Listed below are 11 crystals that contain arsenic with their density, Young's modulus, minimum optical phonon frequency and heat capacity at 300 K. All values were computed with PBEsol using VASP 6.6.1.

| crystal | structure | density (g/cm³) | Young's modulus (GPa) | min. optical phonon at Γ (cm⁻¹) | isobaric heat capacity at 300 K (J/(K·mol of atoms)) |
|---|---|---|---|---|---|
| Al2BAsP2 | I-4m2 | 3.1 | 135.2 | 91.46 | 20.1 |
| Al3As2P | I-4m2 | 3.3 | 105.4 | 88.47 | 21.7 |
| Al4SbAs2P | R3m | 3.6 | 94.2 | 47.02 | 22.0 |
| KZnAs | P6_3/mmc | 3.8 | 60.6 | 45.50 | 24.5 |
| SrMg2As2 | P-3m1 | 3.9 | 90.3 | 106.35 | 23.7 |
| Ga4AsP3 | P-4m2 | 4.5 | 125.7 | 73.53 | 22.3 |
| Al2InAs2N | I-4m2 | 4.9 | 93.0 | 53.35 | 21.9 |
| AlIn3As4 | I-42m | 5.2 | 76.0 | 54.81 | 23.4 |
| Ga4As3N | P-43m | 5.5 | 112.0 | 84.34 | 22.7 |
| BaAgAs | P-6m2 | 6.6 | 77.5 | 77.78 | 24.9 |
| BiAsO4 | I4_1/a | 7.6 | 125.9 | 81.28 | 19.4 |

No crystal in the table exceeds the Young's modulus of Al2BAsP2, which is 135.2 GPa. None falls below that of KZnAs, which is 60.6 GPa. The Young's modulus and the heat capacity at 300 K broadly move in opposite directions across the table. Compare Ga4As3N and Al2InAs2N. The Young's modulus is higher for Ga4As3N (112.0 GPa) than for Al2InAs2N (93.0 GPa), while the heat capacity at 300 K is higher for Ga4As3N (22.7 J/(K·mol of atoms)) than for Al2InAs2N (21.9 J/(K·mol of atoms)). Averaged over the 4 crystals that contain phosphorus, the Young's modulus is 115.1 GPa. The remaining crystals average 90.8 GPa.